## Calculated distance to the site's neighbours and maximum gap near the Fermi level of point defects in crystals that contain silicon

Listed here are 13 point defects in crystals that contain silicon with their distance to the site's neighbours and maximum gap near the Fermi level. I obtained every value from PBE calculations run in VASP 6.6.1.

```
crystal     crystal structure                                                                defect  mean distance to neighbours (Å)  max. gap near the Fermi level (eV)
TiSiO4                  F-43m                                                                25% Al                            1.756                                 4.0
Y2Si2O7                  C2/m                                                              16.7% Ga                            1.837                                 4.7
SiO2                 P4_2/mnm                                            Al-doped, cell of 48 atoms                            1.872                                 5.0
SiGe3O8                  C2/m                                                              11.1% Ga                            1.971                                 2.0
Si3GeSn2N8               Imm2                                            Ga-doped, cell of 28 atoms                            2.005                                 1.2
HfSiC2                 P6_3mc                                                               6.25% N                            2.015                                 0.9
SiGeO4                P-42_1m                                            Sb-doped, cell of 24 atoms                            2.043                                 1.3
SiGeSnN4                 Imma                                            Sb-doped, cell of 28 atoms                            2.116                                 1.4
Si4SnC5                   R3m                                            In-doped, cell of 40 atoms                            2.146                                 0.9
La3AgSiS7                P6_3                                                               7.14% P                            2.181                                 1.5
ZrSiC2                   P3m1                                            La-doped, cell of 32 atoms                            2.363                                 0.5
HfNiSi                  I-4m2  Al-doped, −0.75% biaxial strain in the (001) plane, cell of 24 atoms                            2.532                                 0.6
MgSiP2                  I-42d                                                                10% In                            2.538                                 1.4
```

The distance to the site's neighbours ranges from 1.756 Å for TiSiO4 with 25% Al to 2.538 Å for MgSiP2 with 10% In. I see a general tendency for the distance to the site's neighbours to decrease as the maximum gap near the Fermi level increases. La3AgSiS7 with 7.14% P goes against this. Its maximum gap near the Fermi level is larger than that of Ga-doped Si3GeSn2N8 (1.5 eV against 1.2 eV), yet its distance to the site's neighbours is larger (2.181 Å against 2.005 Å). Among the 5 entries that contain oxygen, the distance to the site's neighbours averages 1.896 Å. The remaining crystals average 2.237 Å.